## Elastic constant C44, Poisson's ratio and shear modulus for crystals that contain copper

Calculated values (PET-MAD-S 1.6, UPET) of the elastic constant C44, Poisson's ratio and shear modulus are listed for 11 crystals that contain copper.

| crystal | C44 (GPa) | Poisson's ratio | shear modulus (GPa) |
|---|---|---|---|
| CuO (wurtzite) | 10.9 | 0.46 | 13.77 |
| CdCuS2 (P3m1) | 11.7 | 0.38 | 17.62 |
| CuAuSn2 (R3) | 27.8 | 0.37 | 24.03 |
| Cu3AuSn4 (P-3m1) | 35.9 | 0.35 | 28.42 |
| CdCu (CsCl type) | 61.2 | 0.36 | 28.66 |
| AlCuSeS (P-4) | 43.6 | 0.31 | 31.25 |
| Cu3Ge (Cu3Au type) | 50.7 | 0.35 | 39.25 |
| TiCuAgRu (I-4m2) | 87.0 | 0.37 | 44.31 |
| Y3CuN (Pm-3m) | 47.7 | 0.25 | 51.35 |
| Al2CuRh (P3m1) | 52.6 | 0.29 | 58.74 |
| Nb4Cu3 (P6/mmm) | 56.3 | 0.33 | 66.95 |

Poisson's ratio: maximum 0.46 (CuO), minimum 0.25 (Y3CuN). Crystals with a higher shear modulus mostly have a lower Poisson's ratio. TiCuAgRu and Cu3AuSn4 go against this. TiCuAgRu has the higher shear modulus (44.31 GPa against 28.42 GPa), yet its Poisson's ratio is higher: 0.37 against 0.35.